Calculated band gaps of crystals that contain oxygen

HSE03 calculations in VASP give the band gaps of the 10 crystals that contain oxygen listed here. Before these calculations, all structures had been relaxed with PBE. The mean atomic mass follows directly from each formula.

```
crystal,band gap (eV),mean atomic mass (u)
Ti2CO6 (C222),4.4,22.6
ScInO3 (R3c),4.0,41.6
BiSbO4 (C2/c),3.7,65.8
LaAuO2 (R-3m),3.6,92.0
Ba2ZrTiO6 (P4mm),3.6,51.0
Ba2HfTiO6 (Fm-3m),3.6,59.7
BaSrTi2O6 (I4mm),3.0,41.7
ScAlBi2O6 (R3),2.5,58.6
MgZn3O4 (Pm-3m),2.5,35.6
VBi2SbO8 (P-1),2.0,59.9
```

No clear link between band gap and mean atomic mass appears in these data. The 3 crystals that contain bismuth have a mean band gap of 2.7 eV, the others one of 3.5 eV.